### Calculated mean nearest-neighbour distance, density and formation energy of crystals of three elements

Using UPET with PET-OMat-S, we obtained the mean nearest-neighbour distance, density and formation energy of 7 crystals of three elements, listed below. The mean atomic mass comes from the formula alone and needs no calculation.

| crystal | structure | mean atomic mass (u) | mean nearest-neighbour distance (Å) | density (g/cm³) | formation energy (eV/atom) |
|---|---|---|---|---|---|
| LiIn2H6 | P321 | 27 | 1.9290 | 3.73 | 0.17 |
| Ta3WMo3 | R3m | 145 | 2.7484 | 14.37 | -0.14 |
| VNiP | half-Heusler | 47 | 2.3590 | 5.78 | -0.30 |
| ZrWN2 | R-3m | 76 | 2.2143 | 11.35 | -0.86 |
| CsAgCl2 | P-3m1 | 78 | 3.0206 | 4.20 | -1.26 |
| BaPbS2 | P2_1/c | 102 | 2.8813 | 5.32 | -1.33 |
| Ca2PI | R-3m | 60 | 2.9958 | 3.29 | -1.47 |

Among these crystals, LiIn2H6 has the highest formation energy (0.17 eV/atom) and Ca2PI the lowest (-1.47 eV/atom). Crystals with a larger mean nearest-neighbour distance tend to have a lower formation energy. The trend does not hold for Ta3WMo3 and ZrWN2. Although Ta3WMo3 has the larger mean nearest-neighbour distance (2.7484 Å versus 2.2143 Å), its formation energy of -0.14 eV/atom is higher than the -0.86 eV/atom of ZrWN2.